### Table of formation energy and lattice parameter a for crystals of space group P4/mmm that contain nitrogen

With CP2K, the formation energy and lattice parameter a were computed at the LDA level for 8 crystals of space group P4/mmm that contain nitrogen, which are collected in the following table. The mean atomic mass listed in the table follows from the formula of each crystal rather than from the computed results.

| crystal | mean atomic mass (u) | formation energy (eV/atom) | a (Å) |
|---|---|---|---|
| GaInSbN | 80 | 0.5478 | 3.735 |
| YIn7N8 | 63 | −0.2887 | 3.305 |
| GaAlN2 | 31 | −0.9720 | 2.908 |
| YInN2 | 58 | −1.0572 | 3.349 |
| YAlN2 | 36 | −1.4373 | 3.214 |
| LaYN2 | 64 | −1.7601 | 3.568 |
| ZrTiN2 | 42 | −2.1756 | 3.098 |
| YSc7N8 | 32 | −2.3456 | 3.179 |

For most crystals in the table, a higher mean atomic mass is accompanied by a larger lattice parameter a. An exception to this tendency is YIn7N8: its mean atomic mass is higher than that of YInN2 (63 u against 58 u), yet its lattice parameter a is smaller (3.305 Å against 3.349 Å). When the table is divided into the 3 crystals that contain indium and the rest, mean values of the lattice parameter a of 3.463 Å and 3.193 Å are found.